**Data set: crystals of four elements and their maximum zone-centre phonon frequency without LO shift and volume per atom**

The table lists 6 crystals of four elements together with their maximum zone-centre phonon frequency without LO shift and volume per atom. All values were calculated with PBE in VASP.

```json
[
  {"crystal": "Li4H3ClO3", "structure": "P2_1/m", "max. phonon at Γ, no LO shift (cm⁻¹)": 3691.90, "volume per atom (Å³)": 11.43},
  {"crystal": "AlGaBiN", "structure": "Pmm2", "max. phonon at Γ, no LO shift (cm⁻¹)": 709.87, "volume per atom (Å³)": 20.15},
  {"crystal": "NiRuSiGe", "structure": "P2_1", "max. phonon at Γ, no LO shift (cm⁻¹)": 363.90, "volume per atom (Å³)": 13.05},
  {"crystal": "Al2GaInP4", "structure": "P-42m", "max. phonon at Γ, no LO shift (cm⁻¹)": 410.05, "volume per atom (Å³)": 22.13},
  {"crystal": "Na4GeCS6", "structure": "Cm", "max. phonon at Γ, no LO shift (cm⁻¹)": 930.84, "volume per atom (Å³)": 24.34},
  {"crystal": "AlNiCuW", "structure": "P4mm", "max. phonon at Γ, no LO shift (cm⁻¹)": 300.86, "volume per atom (Å³)": 13.11}
]
```

Of all the crystals, Na4GeCS6 has the largest volume per atom, with 24.34 Å³. At the other end stands Li4H3ClO3, with 11.43 Å³. Plotting the volume per atom against the maximum zone-centre phonon frequency without LO shift would give a scattered picture. In this table the two show no clear connection.

Calculations of this kind do not tell us whether all of these crystals can be made. Some of them exist only on paper.